This table gathers calculated values of maximum atomic spin moment and volume per atom for 11 crystals of space group Imma. The calculations used PBEsol and were run in VASP 6.6.1. We list the mean atomic mass for reference. It follows from the formula.

```
crystal    max. spin moment of an atom (μB)  mean atomic mass (u)  volume per atom (Å³)
SrTiMnSe4                               4.1                    72                  25.0
MnFeNiO4                                3.4                    33                   9.8
CaVCrO4                                 2.7                    30                  11.6
MgVCrO4                                 2.6                    27                  10.3
FeNi                                    2.6                    57                  10.8
LiCo2O4                                 2.4                    27                   9.0
CaRuO3                                  1.0                    38                  11.3
Fe2PS5                                  0.9                    38                  17.0
NiPd                                    0.8                    83                  12.7
RuPbO3                                  0.7                    71                  12.1
Li2NiCuO4                               0.4                    25                   8.6
```

The volume per atom ranges from 8.6 Å³ for Li2NiCuO4 to 25.0 Å³ for SrTiMnSe4. The mean atomic mass and the volume per atom broadly rise together: where the mean atomic mass is higher, the volume per atom is mostly larger. An exception appears for FeNi and CaVCrO4, where FeNi has the higher mean atomic mass (57 u against 30 u) but a smaller volume per atom (10.8 Å³ against 11.6 Å³). The mean volume per atom comes to 10.4 Å³ across the 7 crystals that contain oxygen, and to 16.4 Å³ across the others.